## A table of effective electron mass and maximum zone-centre phonon frequency without LO shift for crystals that contain sulfur

The table below lists the effective electron mass and maximum zone-centre phonon frequency without LO shift of 8 crystals that contain sulfur, all calculated with rVV10 in the unnamed code.

```
crystal,electron mass (mₑ),"max. phonon at Γ, no LO shift (cm⁻¹)"
H2C7S6 (P-1),2.458,3090
In2SiS3 (P-1),0.423,531
WMoTe2S2 (Cm),0.550,375
ZrPtS4 (C2/m),0.390,330
ScGeSb3S7 (P3m1),0.255,308
BiSBr (Pnma),0.374,272
GeBi3SbS7 (P3m1),0.235,259
Sn2SeS (Pmn2_1),0.191,242
```

Between Sn2SeS, at 242 cm⁻¹, and H2C7S6, at 3090 cm⁻¹, lie the maximum zone-centre phonon frequencies without LO shift of all the other crystals. Crystals with a higher maximum zone-centre phonon frequency without LO shift mostly have a larger effective electron mass as well. The trend does not hold for In2SiS3 and WMoTe2S2. The maximum zone-centre phonon frequency without LO shift of In2SiS3 (531 cm⁻¹) exceeds that of WMoTe2S2 (375 cm⁻¹), while the effective electron mass of In2SiS3 (0.423 mₑ) is smaller than the 0.550 mₑ of WMoTe2S2.